Values of band gaps obtained for crystals that contain scandium

For 12 crystals that contain scandium, the band gaps were calculated with LDA using VASP, and the results are given in the following table. Before these calculations, the structures had been relaxed using PBEsol. The mean atomic mass given in the table was not a result of the calculations but followed from the chemical formula.

```
crystal      structure  band gap (eV)  mean atomic mass (u)
Sc3Al2N5          C2/m           0.44                 25.89
YSc3In2P6         C2/m           0.00                 53.27
Sc2InN3           C2/m           1.34                 41.13
Sc2InN3         I4/mmm           0.41                 41.13
Sc2GaN3          P-6m2           0.83                 33.61
LaScTa2O8           Cm           3.31                 56.15
ScGa2      cubic Laves           0.00                 61.47
Sc3GaO6             R3           4.15                 30.06
ScGaN2           P-4m2           1.92                 35.67
Sc2AlN3         P4/mmm           0.00                 26.49
ScFeBC            P4mm           0.00                 30.91
ScAlGa2O6           Cm           3.22                 30.74
```

Splitting the table gave a mean band gap of 3.56 eV for the 3 crystals that contain oxygen and of 0.55 eV for the others. No clear relation between the band gap and the mean atomic mass was apparent in this table.

Calculations of this type could not tell whether each of the crystals was possible to make, and a number of them existed only on paper.